For 13 crystals that contain molybdenum, the table gives the mean nearest-neighbour distance and net spin moment per atom that VASP yields at the PBEsol level.

```
crystal,mean nearest-neighbour distance (Å),net moment per atom (μB)
MoPO5 (P4/n),1.583,0.143
BaMoAs2O8 (C2/m),1.818,0.162
Gd2MoSiO8 (I-4),1.827,1.167
WMoO5 (C2/m),1.890,0.137
TaMoO4 (P2_1/c),2.015,0.469
BaWMoO6 (P312),2.030,0.222
MoF3 (R-3c),2.034,0.000
FeMo2B2 (P4/mbm),2.115,0.346
NdMo6S8 (R-3),2.423,0.221
Co7W3Mo3 (R3m),2.461,0.137
CoMo3 (Pm-3n),2.487,0.278
Zr3V2MoSi3 (Amm2),2.595,0.289
Ca2FeMoSi2 (P-4m2),2.639,0.374
```

Gd2MoSiO8 shows the largest net spin moment per atom in the table (1.167 μB), while MoF3 shows the smallest (0.000 μB). In this table, the mean nearest-neighbour distance and the net spin moment per atom show no clear relation. The mean net spin moment per atom reaches 0.610 μB among the 3 crystals that contain silicon and 0.211 μB among the rest. Despite a similar mean nearest-neighbour distance, 2.015 Å for TaMoO4 and 2.034 Å for MoF3, the two differ clearly in the net spin moment per atom: 0.469 μB against 0.000 μB.